**Computed formation energy and net spin moment per atom for crystals that contain silver**

Calculations with VASP at the PBE+U level yielded the formation energy and net spin moment per atom reported below for 11 crystals that contain silver. The mean atomic mass requires no calculation, as it is fixed by the chemical formula.

```
crystal        structure  mean atomic mass (u)  formation energy (eV/atom)  net moment per atom (μB)
Ca2V3Ag2O10       I4/mmm                  35.8                      −2.243                     0.056
VAgOF4            P2_1/c                  35.8                      −2.376                     0.000
FeCoAgF6          P4_2nm                  37.4                      −2.216                     0.222
MgVAg2F7            Imma                  38.5                      −2.680                     0.000
NbMn3AgO6           R-3c                  42.0                      −1.933                     0.000
FeNiAg2F7           Imma                  42.1                      −2.062                     0.273
MnAgMoO4            Imma                  46.1                      −1.627                     0.857
LaCrAgO4          P4/nmm                  51.8                      −2.245                     0.286
MnFeAg2O3     P2_12_12_1                  53.5                      −1.038                     0.143
Cr2Cu3Ag8O10          Cm                  57.3                      −0.706                     0.323
GdIn3AgRh           Pmma                 118.7                      −0.374                     1.208
```

In general, a larger net spin moment per atom goes along with a higher mean atomic mass in this set. This trend does not hold for every pair, however. Of Ca2V3Ag2O10 and MgVAg2F7, Ca2V3Ag2O10 has the larger net spin moment per atom (0.056 μB against 0.000 μB), yet its mean atomic mass (35.8 u) is lower than that of MgVAg2F7 (38.5 u). An additional exception appears for FeCoAgF6 and NbMn3AgO6, where the larger net spin moment per atom belongs to FeCoAgF6 (0.222 μB, as opposed to 0.000 μB) even though the mean atomic mass of FeCoAgF6 is lower (37.4 u compared with 42.0 u). The 3 crystals that contain vanadium have a mean net spin moment per atom of 0.019 μB, while the remaining ones average 0.414 μB.